The table lists the formation energy and density of states near the Fermi level of 7 crystals of space group P6_222. All values were calculated with PBEsol in VASP 6.6.1.

| crystal | formation energy (eV/atom) | DOS within 0.2 eV of the Fermi level (states/eV per atom) |
|---|---|---|
| NbAl2 | −0.118 | 0.80 |
| CrSn2 | 0.337 | 0.70 |
| VGe2 | −0.265 | 0.64 |
| CrPb2 | 0.590 | 0.62 |
| Al2Sn | 0.148 | 0.49 |
| Al2Si | 0.107 | 0.41 |
| HfSn2 | −0.375 | 0.41 |

Knowing the formation energy of a crystal here does not help predict its density of states near the Fermi level.